The table holds calculated density, effective electron mass and volume per atom for 11 crystals of space group P3m1. The method was PBE, and the program was VASP 6.6.1. Keep in mind that calculations of this kind cannot tell us whether every crystal here can be made. Some are known only on paper.

```
crystal,density (g/cm³),electron mass (mₑ),volume per atom (Å³)
VAl2SbO8,2.155,0.97,22.8
Pb2TeSe,6.274,0.74,41.1
YScAl2O6,4.255,0.43,11.1
Al3SbAsP,3.459,0.15,24.7
ScAl3N4,3.259,0.98,11.6
SrLiLaSn3O9,5.921,0.20,13.7
KLiS2,1.840,0.51,24.9
Zn2Pb2TeS3,5.496,0.62,29.0
CuAgCl2,4.334,0.20,23.2
La3LuO6,7.300,1.71,15.6
Tl9Sb2AsS9,6.431,0.56,30.1
```

Compare the volume per atom with the density. No clear pattern appears. The density follows from two numbers: the mean atomic mass and the volume per atom. Take mass (u) over volume (Å³) and multiply by 1.6605 to obtain g/cm³. Split the table in two. The 4 crystals that contain aluminium have a mean density of 3.282 g/cm³. The rest have 5.371 g/cm³. La3LuO6 has the highest density in the table, 7.300 g/cm³. The lowest density belongs to KLiS2, with 1.840 g/cm³.